The 12 crystals that contain nickel in the table below were treated with r2SCAN in the unnamed code, and their calculated density of states near the Fermi level, product of resistivity and mean free path and Drude plasma energy are listed. The crystal structures used in these calculations had previously been relaxed with PBEsol. It should be borne in mind that the mean atomic mass is determined by the formula and not by the calculations.

```
crystal,structure,mean atomic mass (u),DOS within 0.2 eV of the Fermi level (states/eV per atom),resistivity × mean free path (×10⁻¹⁶ Ω m²),Drude plasma energy (eV)
In2NiAg,Heusler,99.05,0.254,11.4,7.0
AlNiCu,I4mm,49.74,0.432,7.4,7.0
LaNiC2,Amm2,55.41,0.469,16.1,3.2
CdNi3N,Pm-3m,60.50,0.573,13.6,3.6
CdNi3P,Pm-3m,63.89,0.423,14.9,3.7
AlNiCu2,F-43m,53.19,0.383,6.7,8.0
CoNiCuMo,I-4m2,69.28,0.724,9.4,4.3
NiS,NiAs type,45.38,0.604,10.8,4.6
TaNi2,I4/mmm,99.45,0.392,13.3,4.3
NiCu2Pt,F-43m,95.22,0.791,10.1,5.1
MgNi3C,Pm-3m,42.48,0.840,11.0,3.5
CdNi3C,Pm-3m,60.10,0.782,11.5,3.6
```

At 16.1 ×10⁻¹⁶ Ω m², the product of resistivity and mean free path of LaNiC2 is the largest in the set. The smallest value, 6.7 ×10⁻¹⁶ Ω m², belongs to AlNiCu2. A higher Drude plasma energy is, on the whole, accompanied by a smaller product of resistivity and mean free path.

This tendency is not without exceptions. In2NiAg has a higher Drude plasma energy than CoNiCuMo (7.0 eV against 4.3 eV), yet its product of resistivity and mean free path is larger (11.4 ×10⁻¹⁶ Ω m² against 9.4 ×10⁻¹⁶ Ω m²). Another departure from the tendency concerns CdNi3P and MgNi3C, with Drude plasma energy values of 3.7 eV and 3.5 eV and product of resistivity and mean free path values of 14.9 ×10⁻¹⁶ Ω m² and 11.0 ×10⁻¹⁶ Ω m², respectively, so that the higher Drude plasma energy is here accompanied by the larger product of resistivity and mean free path. Separating the table into the 4 crystals that contain copper and the others gives mean products of resistivity and mean free path of 8.4 ×10⁻¹⁶ Ω m² and 12.8 ×10⁻¹⁶ Ω m² respectively.